## Films with (100) faces that contain oxygen: surface energy, ionisation energy, minimum direct gap and mean nearest-neighbour distance

This page collects the calculated surface energy, ionisation energy, minimum direct gap and mean nearest-neighbour distance of 9 films with (100) faces that contain oxygen, obtained with r2SCAN in the unnamed plane-wave code.

```
crystal,crystal structure,film,surface energy (J/m²),ionisation energy (eV),minimum direct gap (eV),mean nearest-neighbour distance (Å)
Ca2PtO4(100),Pbam,5.7 Å,2.0,4.09,0.76,2.07
CeO2(100),I4_1/amd,8.5 Å,0.7,5.59,1.98,2.15
ZnAlNO(100),Pca2_1,13.7 Å,1.7,5.65,2.22,1.84
TiWO5(100),Pmn2_1,7.6 Å,0.6,7.32,2.78,1.77
Na3VO4(100),I-42m,12.5 Å,0.9,5.64,2.98,1.91
ScPO4(100),I-4,8.6 Å,0.9,7.01,3.18,1.59
Li2MgZrO4(100),I-4m2,6.3 Å,1.1,5.32,3.45,2.04
BiVO4(100),I4_1/amd,3.7 Å,0.4,7.72,3.68,1.79
CO2(100),P4_12_12,6.0 Å,-0.6,8.98,5.45,1.29
```

- Where the minimum direct gap is larger, the ionisation energy is usually higher too.
- Not all crystals follow this. Li2MgZrO4(100) has a larger minimum direct gap than ZnAlNO(100) (3.45 eV against 2.22 eV) but a lower ionisation energy (5.32 eV against 5.65 eV).
- Of all entries, CO2(100) has the largest minimum direct gap (5.45 eV) and Ca2PtO4(100) the smallest minimum direct gap (0.76 eV).